Minimum direct gap and effective electron mass for crystals that contain tin

We calculated the minimum direct gap and effective electron mass of 9 crystals that contain tin at the LDA level with CP2K 2026.2. The values are listed in the table below. The atomic positions and cell parameters used were those obtained from a previous rev-vdW-DF2 relaxation.

```json
[
  {"crystal": "Sn2SeS", "structure": "Pmn2_1", "minimum direct gap (eV)": 0.736, "electron mass (mₑ)": 0.156},
  {"crystal": "Ge7SnSe8", "structure": "Cm", "minimum direct gap (eV)": 0.758, "electron mass (mₑ)": 0.217},
  {"crystal": "MgSn5O6", "structure": "P4mm", "minimum direct gap (eV)": 1.494, "electron mass (mₑ)": 0.389},
  {"crystal": "GeSn3O4", "structure": "Cm", "minimum direct gap (eV)": 1.590, "electron mass (mₑ)": 0.319},
  {"crystal": "MgSnO2", "structure": "Aem2", "minimum direct gap (eV)": 1.690, "electron mass (mₑ)": 0.375},
  {"crystal": "MgSn3O4", "structure": "P4mm", "minimum direct gap (eV)": 1.796, "electron mass (mₑ)": 0.490},
  {"crystal": "Sn3SeO6", "structure": "P-1", "minimum direct gap (eV)": 1.817, "electron mass (mₑ)": 0.649},
  {"crystal": "ZnSnO2", "structure": "Aem2", "minimum direct gap (eV)": 1.993, "electron mass (mₑ)": 0.616},
  {"crystal": "GeSnO2", "structure": "Aem2", "minimum direct gap (eV)": 2.022, "electron mass (mₑ)": 0.424}
]
```

The effective electron mass ranges from 0.156 mₑ for Sn2SeS to 0.649 mₑ for Sn3SeO6. As a rule, though not in every case, the minimum direct gap is larger for crystals whose effective electron mass is larger. Sn3SeO6 and GeSnO2 depart from this trend: Sn3SeO6 has the larger effective electron mass (0.649 mₑ against 0.424 mₑ), yet its minimum direct gap is smaller (1.817 eV against 2.022 eV).